## Table of density and volume per atom for crystals of space group P6/mmm

For 12 crystals of space group P6/mmm I calculated the density and volume per atom with PBE, running the calculations in VASP. The results are in the table that follows. The column for mean atomic mass needs no calculation. It follows from the formula of each crystal.

| crystal | density (g/cm³) | mean atomic mass (u) | volume per atom (Å³) |
|---|---|---|---|
| AlH5 | 1.6 | 5.3 | 5.42 |
| AlSi2B4 | 1.9 | 18.1 | 16.08 |
| Na2C | 2.0 | 19.3 | 16.07 |
| CsH2 | 3.8 | 45.0 | 19.49 |
| LaH | 4.0 | 70.0 | 28.86 |
| HfB4C | 5.4 | 39.0 | 12.06 |
| Ge2P | 5.4 | 58.7 | 18.01 |
| RbAu2 | 8.3 | 159.8 | 32.13 |
| Zn2Tl | 8.3 | 111.7 | 22.43 |
| Lu3Hf2F | 8.7 | 150.1 | 28.58 |
| FePt3 | 14.0 | 160.3 | 19.04 |
| Hf2W | 15.5 | 180.3 | 19.28 |

The largest volume per atom in the table belongs to RbAu2, at 32.13 Å³, and the smallest to AlH5, at 5.42 Å³. A larger volume per atom usually goes with a higher mean atomic mass here. LaH and FePt3 go against this: with 28.86 Å³ against 19.04 Å³, LaH has the larger volume per atom, while its mean atomic mass (70.0 u) is lower than that of FePt3 (160.3 u). CsH2 and Hf2W have nearly the same volume per atom, 19.49 Å³ and 19.28 Å³, but clearly different mean atomic masses: 45.0 u and 180.3 u.